What follows is a table of defect formation energy and maximum shift of a host atom for 18 nitrogen interstitials in crystals that contain nitrogen, computed with UPET at the PET-OMat-S level.

```
crystal      crystal structure                            defect  defect formation energy (eV)  max. shift of a host atom (Å)
AlGaPN                    Pmm2  N interstitial, cell of 33 atoms                         0.766                           0.71
YAl2In2N5                  R3m  N interstitial, cell of 41 atoms                         1.351                           0.69
Hf3Ge3N8                    R3  N interstitial, cell of 29 atoms                         1.751                           0.50
In5BN6                      Cm  N interstitial, cell of 37 atoms                         1.985                           0.81
YGa2N3                    P3m1  N interstitial, cell of 25 atoms                         1.994                           0.42
Zr4CN3                    C2/m  N interstitial, cell of 33 atoms                         2.109                           0.57
AlIn3N4                   P3m1  N interstitial, cell of 33 atoms                         2.365                           0.67
YSc3In2N6                 Pmm2  N interstitial, cell of 25 atoms                         2.369                           0.48
InTlN2                    P3m1  N interstitial, cell of 33 atoms                         2.704                           0.53
AlGaIn4N6                   Cm  N interstitial, cell of 37 atoms                         2.747                           0.64
YSc4N5                    R-3m  N interstitial, cell of 31 atoms                         3.007                           0.60
HfWN2                    P-6m2  N interstitial, cell of 37 atoms                         3.042                           0.15
Sc2AlIn2N5                 R3m  N interstitial, cell of 41 atoms                         3.073                           0.51
Sc4InN5                   R-3m  N interstitial, cell of 31 atoms                         3.199                           0.60
Ta2Nb3WC3N3               P31m  N interstitial, cell of 37 atoms                         3.666                           0.65
Ge2SiN4                     Cc  N interstitial, cell of 29 atoms                         3.685                           0.90
Al4InN5                   R-3m  N interstitial, cell of 41 atoms                         3.800                           0.75
ScN                  rock salt  N interstitial, cell of 55 atoms                         7.551                           0.62
```

Of all entries, the N interstitial in Ge2SiN4 has the largest maximum shift of a host atom, at 0.90 Å, while the N interstitial in HfWN2 has the smallest maximum shift of a host atom, at 0.15 Å. No clear trend connects the defect formation energy with the maximum shift of a host atom here. The defects considered here are neutral, with energies given for atoms exchanged with the pure elements.